Calculated values of maximum gap near the Fermi level and maximum atomic spin moment: point defects in crystals that contain sulfur

The table lists the maximum gap near the Fermi level and maximum atomic spin moment of 7 point defects in crystals that contain sulfur, calculated with RPBE in SIESTA. These calculations start from structures that had already been relaxed with PBE.

\begin{tabular}{lrrrr}
\hline
crystal & crystal structure & defect & max. gap near the Fermi level (eV) & max. spin moment of an atom (μB) \\
\hline
LiCrSeS & R3m & S-on-Se antisite, cell of 28 atoms & 1.0 & 2.98 \\
Ge2Se3S & C2 & P-doped, +2\% biaxial strain in the (100) plane, cell of 36 atoms & 1.3 & 0.77 \\
MgZnSeS & Pmm2 & As-doped, cell of 32 atoms & 1.4 & 0.57 \\
Al4Te2SeS & Pm & As-doped, cell of 32 atoms & 1.2 & 0.50 \\
ZnS & wurtzite & H interstitial, −0.5\% biaxial strain in the (0001) plane, cell of 37 atoms & 2.0 & 0.33 \\
PtSn2Se2S4 & – & Sb-doped, sheet, cell of 27 atoms & 1.1 & 0.28 \\
FeS2 & Pnnm & Br-doped, +2\% biaxial strain in the (001) plane, cell of 24 atoms & 0.3 & 0.28 \\
\hline
\end{tabular}

Knowing the maximum atomic spin moment of a crystal in this set gives little indication of its maximum gap near the Fermi level.